We report the calculated density of states near the Fermi level and work function of 9 films that contain tantalum. All values come from PBE runs in CP2K. All structures had been relaxed with PBEsol prior to these calculations.

| crystal | crystal structure | film | DOS within 0.2 eV of the Fermi level (states/eV per atom) | work function (eV) |
|---|---|---|---|---|
| TaCo3(111) | Cu3Au type | 6.2 Å | 1.700 | 4.9 |
| Ta2V(110) | I4/mmm | 9.0 Å | 1.422 | 4.9 |
| TiTaRu2(110) | P4/mmm | 8.7 Å | 0.733 | 4.6 |
| HfTa2C3(10-10) | P-3m1 | 11.0 Å | 0.290 | 4.6 |
| TaMoN2(10-10) | P-3m1 | 7.5 Å | 0.430 | 4.4 |
| TaC(11-20) | WC type | 9.1 Å | 0.543 | 4.2 |
| TaNb2C3(10-10) | P-3m1 | 5.4 Å | 0.356 | 4.1 |
| Ta3Nb2C5(010) | Immm | 6.7 Å | 0.315 | 3.7 |
| TaB(001) | Cmcm | 9.4 Å | 0.276 | 3.6 |

A higher density of states near the Fermi level mostly goes with a larger work function. TaC(11-20) departs from this trend: its density of states near the Fermi level of 0.543 states/eV per atom exceeds the 0.290 states/eV per atom of HfTa2C3(10-10), yet its work function of 4.2 eV is smaller than the 4.6 eV of HfTa2C3(10-10).